**Hafnium vacancies and their calculated maximum shift of a host atom, defect formation energy and outward shift of the neighbours**

For 7 hafnium vacancies, the maximum shift of a host atom, defect formation energy and outward shift of the neighbours were calculated with PET-MAD-S 1.6, using UPET 0.3.1, and the results are collected in the table.

| crystal | crystal structure | defect | max. shift of a host atom (Å) | defect formation energy (eV) | mean outward shift of neighbours (Å) |
|---|---|---|---|---|---|
| HfTiNb2Si4 | R3m | Hf vacancy, cell of 31 atoms | 0.326 | 3.19 | −0.30 |
| HfZn2 | cubic Laves | Hf vacancy, cell of 23 atoms | 0.176 | 2.09 | −0.01 |
| HfTa2Si6 | C222 | Hf vacancy, cell of 35 atoms | 0.145 | 3.97 | −0.10 |
| HfTiSi2 | Pmc2_1 | Hf vacancy (site 1 of 2), cell of 31 atoms | 0.141 | 3.49 | −0.07 |
| HfSi | Pnma | Hf vacancy, cell of 31 atoms | 0.105 | 1.70 | −0.07 |
| Hf4TiCN4 | R3m | Hf vacancy (site 4 of 4), cell of 29 atoms | 0.093 | 1.49 | 0.08 |
| MgHf | R-3m | Hf vacancy, cell of 31 atoms | 0.053 | 1.72 | 0.01 |

In most pairs of crystals, the one with the larger maximum shift of a host atom has the smaller outward shift of the neighbours. The tendency does not hold for the Hf vacancy in HfZn2 compared with the Hf vacancy in HfTiSi2. With 0.176 Å its maximum shift of a host atom is larger than the 0.141 Å of the Hf vacancy in HfTiSi2, while its outward shift of the neighbours of −0.01 Å is larger than −0.07 Å.

In these calculations the defects carry no charge. The energies assume that atoms are exchanged with the pure elements.